All entries are calculated values: the maximum atomic spin moment and change in volume per atom of 14 point defects in crystals that contain iron, computed with HSE06 using the unnamed plane-wave code.

```json
[
  {"crystal": "FePd3", "crystal structure": "Cu3Au type", "defect": "25% Ni", "max. spin moment of an atom (μB)": 3.827, "change in volume (%)": -0.517},
  {"crystal": "GaFe2AgTe4", "crystal structure": "I-42m", "defect": "Rh-doped, cell of 32 atoms", "max. spin moment of an atom (μB)": 3.596, "change in volume (%)": -0.497},
  {"crystal": "FeCo2Ge", "crystal structure": "Heusler", "defect": "25% Ni", "max. spin moment of an atom (μB)": 3.311, "change in volume (%)": -0.420},
  {"crystal": "FePt3", "crystal structure": "P4/mmm", "defect": "Co-doped, cell of 32 atoms", "max. spin moment of an atom (μB)": 3.911, "change in volume (%)": -0.382},
  {"crystal": "MnFe2O4", "crystal structure": "spinel", "defect": "Pt-doped, cell of 28 atoms", "max. spin moment of an atom (μB)": 4.317, "change in volume (%)": 0.793},
  {"crystal": "FeNi3", "crystal structure": "Cu3Au type", "defect": "Re-doped, cell of 32 atoms", "max. spin moment of an atom (μB)": 3.577, "change in volume (%)": 0.845},
  {"crystal": "BiFeO3", "crystal structure": "R3c", "defect": "P-doped, cell of 40 atoms", "max. spin moment of an atom (μB)": 4.084, "change in volume (%)": 1.219},
  {"crystal": "AlFeCo2", "crystal structure": "Heusler", "defect": "Mn-doped, cell of 32 atoms", "max. spin moment of an atom (μB)": 3.553, "change in volume (%)": 1.562},
  {"crystal": "LiLa2FeO6", "crystal structure": "R-3", "defect": "Ru-doped, cell of 40 atoms", "max. spin moment of an atom (μB)": 2.724, "change in volume (%)": 1.931},
  {"crystal": "FeCo2Si", "crystal structure": "Heusler", "defect": "Pt-doped, cell of 32 atoms", "max. spin moment of an atom (μB)": 3.373, "change in volume (%)": 2.714},
  {"crystal": "Fe5SiB2", "crystal structure": "I4/mcm", "defect": "Al-doped, cell of 32 atoms", "max. spin moment of an atom (μB)": 2.927, "change in volume (%)": 3.225},
  {"crystal": "Fe", "crystal structure": "bcc", "defect": "12.5% Pd", "max. spin moment of an atom (μB)": 3.198, "change in volume (%)": 3.517},
  {"crystal": "AlFe3", "crystal structure": "Fm-3m", "defect": "25% Pb", "max. spin moment of an atom (μB)": 3.049, "change in volume (%)": 4.423},
  {"crystal": "FeCo", "crystal structure": "CsCl type", "defect": "12.5% Sc", "max. spin moment of an atom (μB)": 3.215, "change in volume (%)": 4.660}
]
```

The change in volume per atom ranges from -0.517 % for FePd3 with 25% Ni to 4.660 % for FeCo with 12.5% Sc. Maximum atomic spin moment and change in volume per atom are negatively correlated in this set: crystals whose maximum atomic spin moment is larger mostly have a smaller change in volume per atom.

Compared with FeCo2Ge with 25% Ni, P-doped BiFeO3 combines a larger maximum atomic spin moment (4.084 μB versus 3.311 μB) with a larger change in volume per atom (1.219 % versus -0.420 %), contrary to the tendency stated above. The comparison of FeCo with 12.5% Sc with Ru-doped LiLa2FeO6 also departs from the trend. Although the maximum atomic spin moment of FeCo with 12.5% Sc is larger (3.215 μB compared with 2.724 μB), its change in volume per atom of 4.660 % is larger than the 1.931 % found for Ru-doped LiLa2FeO6. Although the maximum atomic spin moment of FeCo2Ge with 25% Ni, 3.311 μB, is almost equal to that of Pt-doped FeCo2Si, 3.373 μB, their changes in volume per atom differ clearly, at -0.420 % and 2.714 %.